**Calculated elastic constant C12, transverse speed of sound and effective hole mass for crystals of space group I4/mmm**

Using PBE in VASP, we computed the elastic constant C12, transverse speed of sound and effective hole mass of 8 crystals of space group I4/mmm. The table summarizes these results.

| crystal | C12 (GPa) | transverse speed of sound (km/s) | hole mass (mₑ) |
|---|---|---|---|
| Y2Sc2InN5 | 70 | 4.55 | 0.4 |
| Sc3In2N5 | 68 | 4.49 | 0.5 |
| Pb3SeS2 | 49 | 1.94 | 0.1 |
| Pb5Te4S | 41 | 1.74 | 0.1 |
| K5Sr2P3 | 18 | 2.28 | 0.6 |
| K5Ca2P3 | 17 | 2.70 | 0.6 |
| Na4BrCl3 | 11 | 2.38 | 1.8 |
| CsRb3H2Br2 | 5 | 1.50 | 1.6 |

We observe an inverse trend between the elastic constant C12 and the effective hole mass. Exceptions may occur. An exception appears for Sc3In2N5 and Pb5Te4S. Their elastic constants C12 are 68 GPa and 41 GPa, so the elastic constant C12 of Sc3In2N5 is higher. Their effective hole masses are 0.5 mₑ and 0.1 mₑ, so the effective hole mass of Sc3In2N5 is larger.